Crystals that contain tin and their calculated minimum direct gaps

For 7 crystals that contain tin, the table reports minimum direct gaps as obtained from calculations with MS2. These calculations were carried out in VASP. All calculations start from structures that had been relaxed with r2SCAN. The mean atomic mass requires no calculation beyond the formula of each crystal.

| crystal | structure | mean atomic mass (u) | minimum direct gap (eV) |
|---|---|---|---|
| HfSnS4 | Imma | 70.91 | 0.8 |
| RbSn2N3O12 | R-3 | 30.94 | 3.2 |
| Sn2OF2 | P4_2/nmc | 58.28 | 2.3 |
| NaLaHfSnO6 | I-4 | 55.51 | 4.5 |
| Mg2GeSnSe6 | R3 | 71.38 | 0.5 |
| Si7Sn | R3m | 39.41 | 0.9 |
| Sr2Sn | Pnma | 97.98 | 0.4 |

At 4.5 eV, the minimum direct gap of NaLaHfSnO6 is the largest in the set. At 0.4 eV, that of Sr2Sn is the smallest. Where the minimum direct gap is larger, the mean atomic mass is usually lower. One exception concerns Sn2OF2 and Si7Sn. Of the two, Sn2OF2 has the larger minimum direct gap, at 2.3 eV compared with 0.9 eV. Its mean atomic mass of 58.28 u is nevertheless higher than the 39.41 u found for Si7Sn. Averaged over the 3 crystals that contain oxygen, the minimum direct gap is 3.3 eV. For the rest of the table the mean is 0.7 eV. Calculations of this kind do not show whether all of these crystals can be made. Some of them exist only on paper.